Calculated electron affinity, band gap and ionisation energy for 12 films that contain oxygen are given in the table. The calculations used RPBE as implemented in GPAW. These values refer to structures relaxed beforehand with PBE.

| crystal | crystal structure | film | electron affinity (eV) | band gap (eV) | ionisation energy (eV) |
|---|---|---|---|---|---|
| Hf3W2O10(001) | – | 8 Å, W at the surface | 3.36 | 0.441 | 3.802 |
| NaAgO(110) | half-Heusler | 6.0 Å | 3.24 | 0.498 | 3.734 |
| ZnCdO2(11-20) | P3m1 | 6.9 Å | 4.68 | 0.970 | 5.653 |
| MgTi2O5(001) | Cmcm | 10.1 Å | 3.94 | 2.067 | 6.008 |
| HfTiO4(001) | P2/c | 10.2 Å | 3.64 | 2.271 | 5.913 |
| LaLu2YO6(11-20) | – | 8 Å, Y at the surface | 1.74 | 2.452 | 4.191 |
| ZrHfO4(010) | Pmmn | 5.4 Å | 2.12 | 2.614 | 4.733 |
| HfO2(001) | – | 8 Å, Hf at the surface | 1.91 | 3.146 | 5.055 |
| ZrSiO4(001) | I4_1/a | 5.3 Å | 3.34 | 3.877 | 7.218 |
| SiGeO4(110) | C222_1 | 5.1 Å | 3.67 | 4.404 | 8.072 |
| Li2CO3(001) | C2/c | 11.5 Å | 1.00 | 4.892 | 5.888 |
| SiCO4(110) | C222_1 | 4.5 Å | 1.41 | 6.697 | 8.109 |

As a rule, though not without exceptions, a higher ionisation energy goes together with a larger band gap in this table. An exception is MgTi2O5(001): its ionisation energy (6.008 eV) is higher than that of HfO2(001) (5.055 eV), yet its band gap (2.067 eV) is smaller than that of HfO2(001) (3.146 eV). HfTiO4(001) and Li2CO3(001) have nearly the same ionisation energy (5.913 eV and 5.888 eV), but clearly different band gaps (2.271 eV and 4.892 eV). For the 3 crystals that contain silicon, the ionisation energy averages 7.800 eV. The remaining crystals average 4.997 eV.